# Calculated band gap and volume per atom of crystals that contain gallium

For 18 crystals that contain gallium, the band gap and volume per atom were calculated with LDA, using GPAW, and are summarised in the table. The mean atomic mass is not a result of the calculations but follows from the formula. With LDA, band gaps are usually found to be smaller than measured values. With LDA, volumes are usually found slightly smaller than measured, so the densities are slightly too high. Some of the crystals considered exist only on paper. Calculations of this kind do not settle whether all of them can be made.

| crystal | band gap (eV) | mean atomic mass (u) | volume per atom (Å³) |
|---|---|---|---|
| Ga2O3 (C2/m) | 2.09 | 37 | 10.6 |
| Mn6GaInC2 (Fm-3m) | 0.00 | 54 | 10.8 |
| AlGa2N3 (I-4m2) | 2.55 | 35 | 11.1 |
| Ca2TaGaO6 (I4/m) | 4.40 | 43 | 11.2 |
| GaBPN (P3m1) | 0.51 | 31 | 11.6 |
| GaSi (I-4m2) | 0.00 | 49 | 16.4 |
| YScGa10Pt2 (Pmmm) | 0.00 | 87 | 17.1 |
| Ga5Hg (P-6m2) | 0.00 | 92 | 18.3 |
| GaS (C2/m) | 1.56 | 51 | 20.7 |
| Ga2AsP (Pmc2_1) | 0.91 | 61 | 21.1 |
| SrGa2Cd2 (I4/mmm) | 0.00 | 90 | 21.7 |
| GaAlAs2 (Pmn2_1) | 1.02 | 62 | 22.3 |
| GaAlAs2 (I-42d) | 1.23 | 62 | 22.4 |
| Al4GaAs5 (Cm) | 1.24 | 55 | 22.4 |
| Ga3SbP2 (P3m1) | 0.00 | 65 | 22.5 |
| AlGaIn2As2P2 (Fmm2) | 0.74 | 67 | 23.4 |
| AlGaIn2As4 (Pmm2) | 0.30 | 78 | 24.6 |
| Ga3In2AuBi6 (P3m1) | 0.00 | 157 | 32.4 |

On the whole, the mean atomic mass is higher where the volume per atom is larger, although the tendency is not strict. The tendency does not hold for Al4GaAs5 compared with YScGa10Pt2. With volume per atom values of 22.4 Å³ and 17.1 Å³, their mean atomic masses are 55 u and 87 u, so the mean atomic mass of Al4GaAs5 is lower.

Another exception is given by GaAlAs2 (I-42d) and Ga5Hg. Although GaAlAs2 (I-42d) has a larger volume per atom than Ga5Hg, 22.4 Å³ versus 18.3 Å³, a mean atomic mass of 62 u is computed for it, which is lower than the 92 u of Ga5Hg. If the table is divided, the 6 crystals that contain arsenic give a mean volume per atom of 22.7 Å³, and the others give 17.0 Å³. For Ga3In2AuBi6, a volume per atom of 32.4 Å³ is obtained, the largest in the table. The smallest, 10.6 Å³, is obtained for Ga2O3.